**Calculated maximum atomic spin moment and change in volume per atom of point defects in crystals that contain oxygen**

Each of the 8 point defects in crystals that contain oxygen below appears with its maximum atomic spin moment and change in volume per atom, computed with PBEsol in the unnamed plane-wave code.

```json
[
  {"crystal": "MgSnO3", "crystal structure": "R-3", "defect": "Li-doped, cell of 40 atoms", "max. spin moment of an atom (μB)": 0.1, "change in volume (%)": 0.275},
  {"crystal": "TaInO4", "crystal structure": "P2/c", "defect": "25% Zn", "max. spin moment of an atom (μB)": 0.1, "change in volume (%)": -1.535},
  {"crystal": "Ag2O3", "crystal structure": "Fdd2", "defect": "Pd-doped, cell of 30 atoms", "max. spin moment of an atom (μB)": 0.3, "change in volume (%)": -1.065},
  {"crystal": "La2O3", "crystal structure": "C2/m", "defect": "16.7% Ba, −4.5% biaxial strain in the (11-20) plane", "max. spin moment of an atom (μB)": 0.5, "change in volume (%)": 4.304},
  {"crystal": "Ba2HfTiO6", "crystal structure": "Pmm2", "defect": "8.33% N", "max. spin moment of an atom (μB)": 0.5, "change in volume (%)": 0.264},
  {"crystal": "ZrO2", "crystal structure": "rutile", "defect": "N-doped, cell of 24 atoms", "max. spin moment of an atom (μB)": 0.6, "change in volume (%)": 0.859},
  {"crystal": "Ac2BrClO2", "crystal structure": "P4mm", "defect": "S-doped, cell of 24 atoms", "max. spin moment of an atom (μB)": 0.6, "change in volume (%)": 0.382},
  {"crystal": "Ni2SiO4", "crystal structure": "spinel", "defect": "S-doped, cell of 28 atoms", "max. spin moment of an atom (μB)": 1.6, "change in volume (%)": 4.389}
]
```

Among these crystals, the largest change in volume per atom belongs to S-doped Ni2SiO4, at 4.389 %, and the smallest to TaInO4 with 25% Zn, at -1.535 %. Crystals with a larger change in volume per atom mostly have a larger maximum atomic spin moment as well. This does not hold for La2O3 with 16.7% Ba and S-doped Ac2BrClO2. The change in volume per atom of La2O3 with 16.7% Ba is larger (4.304 % against 0.382 %), while its maximum atomic spin moment is smaller (0.5 μB against 0.6 μB).